For each of 9 arsenic vacancies, the file records the outward shift of the neighbours and maximum shift of a host atom as calculated with PBEsol using GPAW.

```json
[
  {"crystal": "NaMnAs", "crystal structure": "P4/nmm", "defect": "As vacancy, cell of 23 atoms", "mean outward shift of neighbours (Å)": -0.1, "max. shift of a host atom (Å)": 0.141},
  {"crystal": "BiAs", "crystal structure": "R3m", "defect": "As vacancy, cell of 31 atoms", "mean outward shift of neighbours (Å)": -0.2, "max. shift of a host atom (Å)": 0.229},
  {"crystal": "Al2GaAs3", "crystal structure": "Imm2", "defect": "As vacancy (next to 3 Al and 1 Ga), cell of 29 atoms", "mean outward shift of neighbours (Å)": -0.3, "max. shift of a host atom (Å)": 0.448},
  {"crystal": "AlIn2As3", "crystal structure": "I-4m2", "defect": "As vacancy (next to 4 In), cell of 29 atoms", "mean outward shift of neighbours (Å)": -0.4, "max. shift of a host atom (Å)": 0.470},
  {"crystal": "GaAlAs2", "crystal structure": "P3m1", "defect": "As vacancy (site 1 of 6), cell of 47 atoms", "mean outward shift of neighbours (Å)": -0.2, "max. shift of a host atom (Å)": 0.617},
  {"crystal": "TaNbAsP", "crystal structure": "Imm2", "defect": "As vacancy, cell of 35 atoms", "mean outward shift of neighbours (Å)": 0.0, "max. shift of a host atom (Å)": 0.050},
  {"crystal": "AlGa4As5", "crystal structure": "R3m", "defect": "As vacancy (site 4 of 5), cell of 29 atoms", "mean outward shift of neighbours (Å)": -0.3, "max. shift of a host atom (Å)": 0.628},
  {"crystal": "AlGa5As6", "crystal structure": "P3m1", "defect": "As vacancy (site 2 of 6), cell of 35 atoms", "mean outward shift of neighbours (Å)": -0.3, "max. shift of a host atom (Å)": 0.446},
  {"crystal": "Al2InSbAs2", "crystal structure": "Imm2", "defect": "As vacancy (next to 2 Al and 2 In), cell of 29 atoms", "mean outward shift of neighbours (Å)": -0.4, "max. shift of a host atom (Å)": 0.925}
]
```

There is a broad tendency for a larger maximum shift of a host atom to go with a smaller outward shift of the neighbours. The trend does not hold for the As vacancy in GaAlAs2 and the As vacancy in AlGa5As6. Although the As vacancy in GaAlAs2 has the larger maximum shift of a host atom of the two (0.617 Å versus 0.446 Å), its outward shift of the neighbours of -0.2 Å is larger than that of the As vacancy in AlGa5As6 (-0.3 Å).

Across the set, maximum shift of a host atom ranges from 0.050 Å for the As vacancy in TaNbAsP to 0.925 Å for the As vacancy in Al2InSbAs2. Of the crystals in the table, 6 contain aluminium. Their mean maximum shift of a host atom is 0.589 Å, whereas the others average 0.140 Å.